### Calculated Fermi velocity and density of states near the Fermi level of crystals of two elements

We calculated the Fermi velocity and density of states near the Fermi level of 11 crystals of two elements with LDA, using GPAW 26.7.0, and the results are listed below. All structures used here were first relaxed with PBE. Unlike the other columns, the mean atomic mass is taken from the formula and not from the calculations.

```json
[
  {"crystal": "TiV", "structure": "WC type", "mean Fermi velocity (×10⁵ m/s)": 2.363, "DOS within 0.2 eV of the Fermi level (states/eV per atom)": 1.84, "mean atomic mass (u)": 49.4},
  {"crystal": "FePd", "structure": "R-3m", "mean Fermi velocity (×10⁵ m/s)": 3.599, "DOS within 0.2 eV of the Fermi level (states/eV per atom)": 0.95, "mean atomic mass (u)": 81.1},
  {"crystal": "ReMo", "structure": "R-3m", "mean Fermi velocity (×10⁵ m/s)": 6.301, "DOS within 0.2 eV of the Fermi level (states/eV per atom)": 0.93, "mean atomic mass (u)": 141.1},
  {"crystal": "CoGe", "structure": "CsCl type", "mean Fermi velocity (×10⁵ m/s)": 2.954, "DOS within 0.2 eV of the Fermi level (states/eV per atom)": 0.89, "mean atomic mass (u)": 65.8},
  {"crystal": "AlW3", "structure": "Immm", "mean Fermi velocity (×10⁵ m/s)": 3.969, "DOS within 0.2 eV of the Fermi level (states/eV per atom)": 0.68, "mean atomic mass (u)": 144.6},
  {"crystal": "VP", "structure": "NiAs type", "mean Fermi velocity (×10⁵ m/s)": 2.335, "DOS within 0.2 eV of the Fermi level (states/eV per atom)": 0.66, "mean atomic mass (u)": 41.0},
  {"crystal": "FeCu3", "structure": "P4/mmm", "mean Fermi velocity (×10⁵ m/s)": 4.279, "DOS within 0.2 eV of the Fermi level (states/eV per atom)": 0.63, "mean atomic mass (u)": 61.6},
  {"crystal": "VC", "structure": "rock salt", "mean Fermi velocity (×10⁵ m/s)": 4.614, "DOS within 0.2 eV of the Fermi level (states/eV per atom)": 0.57, "mean atomic mass (u)": 31.5},
  {"crystal": "PdTe", "structure": "NiAs type", "mean Fermi velocity (×10⁵ m/s)": 5.857, "DOS within 0.2 eV of the Fermi level (states/eV per atom)": 0.50, "mean atomic mass (u)": 117.0},
  {"crystal": "SiSn", "structure": "P2/c", "mean Fermi velocity (×10⁵ m/s)": 9.280, "DOS within 0.2 eV of the Fermi level (states/eV per atom)": 0.45, "mean atomic mass (u)": 73.4},
  {"crystal": "InP", "structure": "NiAs type", "mean Fermi velocity (×10⁵ m/s)": 6.809, "DOS within 0.2 eV of the Fermi level (states/eV per atom)": 0.39, "mean atomic mass (u)": 72.9}
]
```

If you compare pairs of crystals, the one with the higher Fermi velocity mostly has the lower density of states near the Fermi level. Compare FePd with VP: FePd has a higher Fermi velocity (3.599 ×10⁵ m/s versus 2.335 ×10⁵ m/s), and still its density of states near the Fermi level of 0.95 states/eV per atom is higher than the 0.66 states/eV per atom of VP. We see the same kind of exception with ReMo and FeCu3. With 6.301 ×10⁵ m/s, ReMo has a higher Fermi velocity than FeCu3 at 4.279 ×10⁵ m/s, but ReMo has a density of states near the Fermi level of 0.93 states/eV per atom, which is higher than the 0.63 states/eV per atom found for FeCu3. The highest density of states near the Fermi level in the table belongs to TiV (1.84 states/eV per atom). The lowest density of states near the Fermi level belongs to InP (0.39 states/eV per atom). Taking only the 3 crystals that contain vanadium, the mean density of states near the Fermi level comes to 1.02 states/eV per atom. The rest of the table gives 0.68 states/eV per atom.